**Results for point defects in crystals that contain germanium: gap between filled and empty levels and maximum atomic spin moment**

Each of the 8 point defects in crystals that contain germanium in the table has its gap between filled and empty levels and maximum atomic spin moment listed, as calculated with PBE in the unnamed code.

```
crystal,crystal structure,defect,gap between filled and empty levels (eV),max. spin moment of an atom (μB)
Y2Ge2O7,Fd-3m,"Al-doped, cell of 44 atoms",0.0,0.1
Sc2ZnGeO6,R3,4.17% F,0.1,0.1
GeC7,P-43m,"H interstitial, cell of 65 atoms",0.6,0.2
Si3GeO8,Cmmm,"Nb-doped, cell of 48 atoms",0.9,0.5
SiGe4SnN8,R3m,"Ge vacancy (4-fold site), cell of 27 atoms",0.0,0.6
SiGe5N8,Pm,"Ge vacancy (site 4 of 5), cell of 41 atoms",0.0,0.6
MgGeSnO5,Amm2,"N-doped, cell of 48 atoms",1.2,0.6
HfGeO4,I4_1/a,"Hf vacancy, cell of 23 atoms",0.0,0.7
```

For these crystals, the gap between filled and empty levels and the maximum atomic spin moment show no evident connection.